The mean nearest-neighbour distance and surface energy given here for 8 films that contain tin come from rigid-ion Morse calculations in LAMMPS 22 Jul 2025.

```
crystal        crystal structure    film  mean nearest-neighbour distance (Å)  surface energy (J/m²)
Ca2SnO4(010)                Pbam  14.5 Å                               2.1181                   1.50
SrSnO3(001)                 Pnma   8.6 Å                               2.0979                   1.70
Mg2SnO4(100)                Pbam  10.4 Å                               1.9967                   1.73
SnSiO4(010)             P2_12_12   7.4 Å                               1.7894                   1.74
MgSnO3(11-20)                R-3   7.9 Å                               1.9831                   1.92
ZnSnO3(11-20)                R3c  10.7 Å                               1.9837                   1.98
GeSnO4(001)               P2_1/c   9.8 Å                               1.8390                   2.06
SnO2(001)                 rutile   8.1 Å                               1.9672                   2.57
```

A larger mean nearest-neighbour distance tends to go with a lower surface energy. The tendency fails for ZnSnO3(11-20) compared with SnSiO4(010): mean nearest-neighbour distance 1.9837 Å against 1.7894 Å, yet surface energy 1.98 J/m² against 1.74 J/m², so its surface energy is higher despite its larger mean nearest-neighbour distance. The mean nearest-neighbour distance is largest for Ca2SnO4(010) and smallest for SnSiO4(010), at 2.1181 Å and 1.7894 Å.